For each of 18 sheets that contain selenium, the electron affinity, minimum direct gap and ionisation energy were calculated using HSE06 as implemented in VASP 6.6.1, and the results are collected in the following table. Structural relaxation had been carried out with PBEsol before the present calculations.

| crystal | electron affinity (eV) | minimum direct gap (eV) | ionisation energy (eV) |
|---|---|---|---|
| Sn4TeSe3 | 3.240 | 0.974 | 4.21 |
| GeSnSe4 | 5.345 | 0.998 | 6.24 |
| Ge4TeSe3 | 3.201 | 1.143 | 4.34 |
| SnPbSeS | 2.807 | 1.238 | 4.50 |
| Bi4Sb2Se9 | 4.843 | 1.239 | 5.90 |
| HfSn3Se8 | 5.675 | 1.333 | 6.30 |
| ScBiTe2Se | 4.370 | 1.431 | 5.68 |
| Zr4Se3S5 | 5.031 | 1.474 | 6.44 |
| Zr2SeS3 | 5.067 | 1.558 | 6.54 |
| Hf4Se3S5 | 4.872 | 1.604 | 6.41 |
| HfPtSe2S2 | 4.734 | 1.669 | 5.92 |
| TiSeS | 5.431 | 1.698 | 6.70 |
| ZnGa2Se4 | 3.839 | 1.715 | 5.30 |
| Hf3Se2S4 | 4.853 | 1.752 | 6.53 |
| Sn3Se2S4 | 4.922 | 1.784 | 6.71 |
| In2Se3 | 3.788 | 2.207 | 5.91 |
| CdSe | 4.340 | 2.583 | 5.52 |
| MgSc2Se4 | 3.719 | 2.727 | 6.03 |

There is a broad tendency for the ionisation energy to increase with the electron affinity: entries with a larger electron affinity mostly show a higher ionisation energy. HfSn3Se8 and Sn3Se2S4 depart from this trend: HfSn3Se8 has the larger electron affinity (5.675 eV against 4.922 eV), yet its ionisation energy is lower (6.30 eV against 6.71 eV). The same departure from the trend is seen for GeSnSe4 and Hf3Se2S4: the electron affinity is larger for GeSnSe4 (5.345 eV) than for Hf3Se2S4 (4.853 eV), but the ionisation energy of GeSnSe4 (6.24 eV) is lower than that of Hf3Se2S4 (6.53 eV). Taking the 3 entries that contain tellurium separately, we obtain a mean ionisation energy of 4.74 eV, against 6.06 eV for the rest of the table. Across the table, the ionisation energy is highest for Sn3Se2S4 (6.71 eV) and lowest for Sn4TeSe3 (4.21 eV).